How crystals of space group Pm that contain germanium compare in density, volume per atom and minimum direct gap

For 12 crystals of space group Pm that contain germanium, we calculate the density, volume per atom and minimum direct gap with PBE, running the calculations in VASP, and collect the results in the table below.

```
crystal	density (g/cm³)	volume per atom (Å³)	minimum direct gap (eV)
Si3Ge5	4.117	22.554	0.274
Si11Ge5	3.270	21.329	0.379
SiGePbN4	6.310	13.681	0.513
SiGe2Sn3N8	5.359	14.200	0.845
ZnCdGe2O4	5.172	15.534	0.911
Si3GeSnPbN8	5.467	12.905	1.112
SiGe3Sn2N8	5.189	13.610	1.197
Hf3Ge3N8	6.961	14.746	1.248
ZrSi2GeO8	4.974	9.681	1.548
ZrSiGeN4	4.373	13.451	1.945
HfSi4GeN8	4.708	11.980	2.841
Lu2SiGeO7	6.582	12.905	4.062
```

Where the minimum direct gap is larger, the volume per atom tends to be smaller. The trend does not hold for Lu2SiGeO7 and ZrSi2GeO8. The minimum direct gap of Lu2SiGeO7 (4.062 eV) exceeds that of ZrSi2GeO8 (1.548 eV), while the volume per atom of Lu2SiGeO7 (12.905 Å³) is larger than the 9.681 Å³ of ZrSi2GeO8. Among the crystals, 3 contain oxygen. Their mean minimum direct gap is 2.174 eV, against 1.150 eV for all the others. The minimum direct gap ranges from 0.274 eV for Si3Ge5 up to 4.062 eV for Lu2SiGeO7.